### Calculated Young's modulus and lattice parameter b for crystals of space group Pm

The following Young's modulus and lattice parameter b of 9 crystals of space group Pm were calculated with GPAW at the PBE+D3(BJ) level.

\begin{tabular}{lrr}
\hline
crystal & Young's modulus (GPa) & b (Å) \\
\hline
Mo4TeSe7 & 99 & 3.301 \\
Ga2In2TeSe3 & 41 & 3.957 \\
GeSnSe2S2 & 56 & 3.630 \\
ScNbP2I2 & 35 & 3.785 \\
MoTeSe & 85 & 3.356 \\
ZrHf3Se2S6 & 67 & 3.641 \\
TaReS4 & 109 & 3.182 \\
ZrTiS6 & 68 & 3.493 \\
HfPtSe2S2 & 63 & 3.654 \\
\hline
\end{tabular}

In general, the Young's modulus is lower where the lattice parameter b is larger. Compare Ga2In2TeSe3 with ScNbP2I2: the lattice parameter b is 3.957 Å against 3.785 Å, while the Young's modulus is 41 GPa against 35 GPa, so the Young's modulus of Ga2In2TeSe3 is higher despite its larger lattice parameter b.